Here we compare elastic constant C44 and density of states near the Fermi level for 10 crystals that contain palladium. The values come from calculations with PBEsol, run in VASP 6.6.1.

| crystal | C44 (GPa) | DOS within 0.2 eV of the Fermi level (states/eV per atom) |
|---|---|---|
| LiPd2Bi (P4/mmm) | 30.9 | 0.4 |
| FeNiPd2 (P4/mmm) | 117.9 | 0.8 |
| CdPdO2 (P4/mmm) | 10.4 | 0.4 |
| Hf2Pd (I4/mmm) | 79.9 | 0.6 |
| Be5Pd (F-43m) | 134.1 | 0.1 |
| CuAgPdGe (F-43m) | 56.5 | 0.4 |
| ZnPd (P4/mmm) | 92.4 | 0.2 |
| Ni2PdSn (Heusler) | 100.7 | 0.6 |
| LiPd7 (Fm-3m) | 81.8 | 1.5 |
| AgPd (P4/mmm) | 75.5 | 0.4 |

The highest density of states near the Fermi level belongs to LiPd7 (1.5 states/eV per atom). The lowest density of states near the Fermi level belongs to Be5Pd (0.1 states/eV per atom). In this table, density of states near the Fermi level and elastic constant C44 show no clear relation.